# Minimum optical phonon frequency, effective hole mass and refractive index for a set of crystals of space group Immm

This entry records calculated minimum optical phonon frequency, effective hole mass and refractive index for 8 crystals of space group Immm. All values were obtained with PBE as implemented in VASP 6.6.1.

| crystal | min. optical phonon at Γ (cm⁻¹) | hole mass (mₑ) | long-wavelength refractive index |
|---|---|---|---|
| LiC | 287.1 | 1.9 | 1.819 |
| ZrHf3O8 | 69.3 | 2.0 | 2.181 |
| TiGe3O8 | 91.9 | 1.5 | 2.308 |
| HfTiGe2O8 | 83.5 | 1.8 | 2.312 |
| Al2GaN3 | 182.6 | 0.7 | 2.456 |
| Sc2AlN3 | 42.2 | 0.4 | 3.026 |
| Sc2GaN3 | 74.4 | 0.4 | 3.139 |
| MgPb2SeS2 | 37.1 | 0.2 | 3.425 |

Crystals with a higher refractive index tend to have a smaller effective hole mass. The tendency does not hold for ZrHf3O8 and LiC. Although the refractive index of ZrHf3O8 is higher (2.181, compared with 1.819), its effective hole mass of 2.0 mₑ is larger than the 1.9 mₑ of LiC. The effective hole mass ranges from 0.2 mₑ for MgPb2SeS2 to 2.0 mₑ for ZrHf3O8.